The table below lists the mean nearest-neighbour distance and density of 16 crystals of space group R-3m, calculated with vdW-DF3-opt2 in Quantum ESPRESSO. The column for mean atomic mass is computed from the formula of each crystal and is independent of the method used.

\begin{tabular}{lrrr}
\hline
crystal & mean atomic mass (u) & mean nearest-neighbour distance (Å) & density (g/cm³) \\
\hline
Ti3Mo2 & 67.10 & 2.637 & 7.01 \\
Bi4Te3 & 174.10 & 3.115 & 8.34 \\
CoCuO2 & 38.62 & 1.865 & 6.52 \\
Bi2Sb2O3 & 101.35 & 2.522 & 8.18 \\
As & 74.92 & 2.556 & 5.62 \\
MgSc2Se4 & 61.44 & 2.547 & 3.73 \\
CoPtO2 & 71.50 & 1.925 & 11.53 \\
MgAl2Se4 & 56.31 & 2.410 & 3.87 \\
Ta3Mo2 & 146.95 & 2.748 & 14.56 \\
Si7Ge & 33.65 & 2.488 & 2.51 \\
Bi2Sb2S3 & 108.24 & 2.834 & 6.59 \\
Bi4Se3 & 153.26 & 2.971 & 8.35 \\
MgGa2Se4 & 68.52 & 2.432 & 4.68 \\
C & 12.01 & 1.425 & 2.30 \\
Ca2AuBrO2 & 64.84 & 2.275 & 5.49 \\
Bi2Sb2Se3 & 128.34 & 2.924 & 7.23 \\
\hline
\end{tabular}

- No crystal in the table exceeds the mean nearest-neighbour distance of Bi4Te3, which is 3.115 Å, and none falls below that of C, which is 1.425 Å.
- As a rule, the crystals whose mean atomic mass is higher are also those whose mean nearest-neighbour distance is larger. The tendency is not without exceptions.
- Not every pair follows the trend, however. CoPtO2 has a higher mean atomic mass than MgSc2Se4, with 71.50 u compared with 61.44 u, but its mean nearest-neighbour distance of 1.925 Å is smaller than the 2.547 Å of MgSc2Se4.
- Another exception is found for Bi2Sb2O3 and Ti3Mo2. Although Bi2Sb2O3 has the higher mean atomic mass, at 101.35 u against 67.10 u, its mean nearest-neighbour distance of 2.522 Å is smaller than the 2.637 Å obtained for Ti3Mo2.
- The sequence Bi2Sb2O3 2.522 Å, Bi2Sb2S3 2.834 Å, Bi2Sb2Se3 2.924 Å replaces one element by the next heavier member of its group, and the mean nearest-neighbour distance increases at every step.